I ran MACE-MPA-0 calculations in MACE for 21 crystals that contain boron, and the table gives the resulting longitudinal speed of sound, volume per atom and maximum zone-centre phonon frequency without LO shift. The mean atomic mass requires no calculation beyond the formula itself.

| crystal | structure | longitudinal speed of sound (km/s) | volume per atom (Å³) | max. phonon at Γ, no LO shift (cm⁻¹) | mean atomic mass (u) |
|---|---|---|---|---|---|
| CrFeB8 | P2/m | 11.08 | 7.3 | 839.05 | 19.4 |
| MnBC | P-6m2 | 8.62 | 8.1 | 937.20 | 25.9 |
| Fe3NiB4 | Imm2 | 7.73 | 7.8 | 708.13 | 33.7 |
| FeCoB | Ima2 | 7.46 | 8.8 | 509.62 | 41.9 |
| Ta3Nb3B4C2 | P-3m1 | 7.37 | 11.9 | 687.07 | 74.1 |
| FeCoB | Pbcm | 7.35 | 8.8 | 534.78 | 41.9 |
| SrLi8MgB4O12 | P2/m | 6.97 | 10.2 | 1335.33 | 15.5 |
| Ti2AlB | P6_3/mmc | 6.91 | 14.6 | 469.78 | 33.4 |
| AlGaBP3 | Imm2 | 6.74 | 17.5 | 487.75 | 33.4 |
| InB3P4 | P-43m | 6.67 | 14.8 | 473.01 | 33.9 |
| InB3P4 | P-4m2 | 6.46 | 14.4 | 524.86 | 33.9 |
| Ga2BP3 | P3m1 | 6.22 | 17.7 | 556.75 | 40.5 |
| GaB2As2P | P3m1 | 5.91 | 15.9 | 512.45 | 45.4 |
| AgGeBO4 | I-4 | 5.67 | 12.5 | 902.41 | 36.5 |
| Hf3TiB4 | Cmmm | 5.67 | 13.7 | 501.30 | 78.3 |
| Al2B3As5 | C2 | 5.60 | 17.3 | 404.26 | 46.1 |
| AlGaB2As4 | P-42m | 5.31 | 18.5 | 400.97 | 52.3 |
| In2BAsP2 | Imm2 | 4.64 | 22.0 | 500.12 | 62.9 |
| Ga2B2Sb3As | Pm | 4.52 | 22.3 | 443.03 | 75.2 |
| Al2GaB3Sb6 | P3m1 | 4.45 | 23.7 | 472.12 | 73.9 |
| AlGaBSb3 | C222_1 | 4.25 | 25.6 | 400.56 | 78.8 |

The highest longitudinal speed of sound in the table belongs to CrFeB8 (11.08 km/s), and the lowest to AlGaBSb3 (4.25 km/s). Crystals with a higher longitudinal speed of sound tend to have a smaller volume per atom, although the trend is not strict. One departure from the trend: AlGaBP3 has a higher longitudinal speed of sound than AgGeBO4 (6.74 km/s versus 5.67 km/s), while its volume per atom is larger (17.5 Å³ versus 12.5 Å³). The same departure from the tendency appears for InB3P4 (P-43m) and Hf3TiB4. Although InB3P4 (P-43m) has the higher longitudinal speed of sound of the two (6.67 km/s versus 5.67 km/s), its volume per atom is larger: 14.8 Å³ against 13.7 Å³. Of the crystals listed, 4 contain iron. Their mean longitudinal speed of sound is 8.40 km/s, while the others have a mean of 6.00 km/s.